Table: mean nearest-neighbour distance, surface energy and work function of films with (10-10) faces

The table below gives the mean nearest-neighbour distance, surface energy and work function of 12 films with (10-10) faces, all calculated with PBE in GPAW.

```
crystal        crystal structure    film  mean nearest-neighbour distance (Å)  surface energy (J/m²)  work function (eV)
InTe(10-10)            NiAs type   7.5 Å                                 3.07                    0.2               4.617
TaVC2(10-10)                R-3m   4.4 Å                                 1.99                    3.5               4.460
NaNbS2(10-10)           P6_3/mmc  14.8 Å                                 2.56                    1.2               4.169
Al(10-10)                    hcp   9.9 Å                                 2.80                    0.8               4.077
Al5Mo(10-10)              P6_322  12.8 Å                                 2.70                    1.9               4.048
LiAuSn(10-10)           P6_3/mmc   4.1 Å                                 2.79                    0.9               4.045
TiMoC2(10-10)               R-3m   3.5 Å                                 2.04                    2.6               3.850
Ta2C(10-10)            CdI2 type   8.1 Å                                 2.15                    3.6               3.725
TiTaB2(10-10)               R-3m   3.7 Å                                 2.01                    2.9               3.304
Li5Bi(10-10)                 R32   6.1 Å                                 2.83                    0.4               2.923
BaCu(10-10)             P6_3/mmc   7.8 Å                                 2.85                    0.6               2.681
KAu2(10-10)             P6_3/mmc  10.0 Å                                 3.02                    0.3               2.638
```

Broadly, the higher the surface energy, the smaller the mean nearest-neighbour distance, though the rule is not strict. Take Ta2C(10-10) and TiTaB2(10-10), which do not fit: the surface energy of Ta2C(10-10) is higher (3.6 J/m², against 2.9 J/m² for TiTaB2(10-10)), whilst its mean nearest-neighbour distance is larger (2.15 Å, against 2.01 Å). The mean nearest-neighbour distance ranges from 1.99 Å for TaVC2(10-10) up to 3.07 Å for InTe(10-10).